Calculated formation energy and maximum atomic spin moment for 11 crystals that contain arsenic (PBE+U, VASP 6.6.1).

```
crystal      structure  formation energy (eV/atom)  max. spin moment of an atom (μB)
Eu2Ag12As7         P-6                      -0.153                              6.72
Mg2MnAs2O8      P2_1/c                      -2.299                              4.64
K2CrAs2O8         Pba2                      -1.922                              2.12
RbCoAs3O9           P1                      -1.711                              2.75
RbFeAs3O9        P-6c2                      -1.753                              3.76
Eu2ZnAs2        P6_3mc                      -0.918                              6.71
LiCoAsO4          Pnma                      -1.818                              2.72
Eu6Ag6As17       I-43m                      -0.436                              6.73
Gd5Ni9As4P3        P-6                      -0.843                              6.90
VAsO4F            C2/c                      -2.159                              1.03
CsCrAs2O7          P-1                      -1.971                              2.92
```

Of all entries, Eu2Ag12As7 shows the highest formation energy (-0.153 eV/atom) and Mg2MnAs2O8 the lowest (-2.299 eV/atom). The maximum atomic spin moment broadly follows the formation energy: a higher formation energy usually comes with a larger maximum atomic spin moment. Against the trend, LiCoAsO4 has a maximum atomic spin moment of 2.72 μB, smaller than the 4.64 μB of Mg2MnAs2O8, even though its formation energy of -1.818 eV/atom is higher than the -2.299 eV/atom of Mg2MnAs2O8. A further case: formation energy is -0.153 eV/atom for Eu2Ag12As7 and -0.843 eV/atom for Gd5Ni9As4P3, so Eu2Ag12As7 has the higher formation energy. Even so, the maximum atomic spin moment of Eu2Ag12As7 (6.72 μB) is smaller than that of Gd5Ni9As4P3 (6.90 μB). For the 7 entries that contain oxygen, the mean formation energy comes to -1.948 eV/atom, against -0.588 eV/atom for the others.